Band gaps for crystals of space group R32

Calculated values of band gaps for 6 crystals of space group R32 follow. Method: SCAN. Program: GPAW. The crystal structures were relaxed beforehand with PBEsol. Mean atomic mass is derived from composition and is not a calculated result.

```
crystal    band gap (eV)  mean atomic mass (u)
AlGaO3               4.8                 28.94
LaAl2BiO6            2.9                 49.78
AlGaS3               1.7                 38.58
AlGaSe3              0.5                 66.72
Al3S2                0.0                 29.01
Ni3S2                0.0                 48.04
```

Series with one element going down a group: AlGaO3 4.8 eV, AlGaS3 1.7 eV, AlGaSe3 0.5 eV. The band gap falls throughout. The band gap and the mean atomic mass show no clear relation in this table.